Calculations with PBEsol, performed in Quantum ESPRESSO 7.5, yield the formation energy and band gap of the 10 crystals of space group P31m listed below. The mean atomic mass is determined by the formula alone and requires no calculation.

```
crystal      formation energy (eV/atom)  mean atomic mass (u)  band gap (eV)
Al3GaB2N6                         −1.10                 21.36            3.8
Sc2Ga3InN6                        −0.84                 41.50            1.9
Al3GaB2P6                         −0.33                 29.84            0.8
Al2In3BN6                         −0.44                 41.11            0.8
Al3GaB2As6                        −0.13                 51.82            0.5
Si6Ge5Sn                           0.06                 54.20            0.3
FeCo3Ni3Pd2                        0.04                 69.06            0.0
CdHg5Te6                          −0.15                156.75            0.0
TiCoGe                            −0.66                 59.81            0.0
Al3GaB2Sb6                         0.16                 75.24            0.0
```

The mean atomic mass and the band gap tend to move in opposite directions across the table. An exception is Sc2Ga3InN6 compared with Al3GaB2P6. Although Sc2Ga3InN6 has the higher mean atomic mass, 41.50 u against 29.84 u, its band gap of 1.9 eV is larger than the 0.8 eV of Al3GaB2P6. The band gaps obtained with PBEsol are, as a rule, underestimated relative to measurement.